## Computed work function, surface energy and density of states near the Fermi level for a set of films with (11-20) faces that contain silver

For each of 7 films with (11-20) faces that contain silver, the table gives the work function, surface energy and density of states near the Fermi level as calculated with PBE in VASP.

```
crystal         crystal structure   film  work function (eV)  surface energy (J/m²)  DOS within 0.2 eV of the Fermi level (states/eV per atom)
InAg2(11-20)                 R-3m  4.7 Å                4.32                   0.60                                                        0.5
NiAg(11-20)               WC type  8.2 Å                4.22                   0.98                                                        1.1
AgRu(11-20)               WC type  4.0 Å                4.38                   1.50                                                        1.7
CoAg(11-20)                  R-3m  5.4 Å                4.19                   1.10                                                        1.2
Al2CuAg(11-20)                R3m  7.2 Å                4.27                   0.98                                                        0.3
LaCuAg(11-20)               P-6m2  6.9 Å                3.43                   0.99                                                        1.0
Ag2F(11-20)             CdI2 type  6.1 Å                4.71                   0.59                                                        0.1
```

No crystal in the table exceeds AgRu(11-20) in density of states near the Fermi level (1.7 states/eV per atom), and none falls below Ag2F(11-20) (0.1 states/eV per atom). The table shows a broad positive relation between density of states near the Fermi level and surface energy: a higher density of states near the Fermi level usually accompanies a higher surface energy. Counter to this, InAg2(11-20) combines a higher density of states near the Fermi level than Al2CuAg(11-20) (0.5 states/eV per atom against 0.3 states/eV per atom) with a lower surface energy (0.60 J/m² against 0.98 J/m²).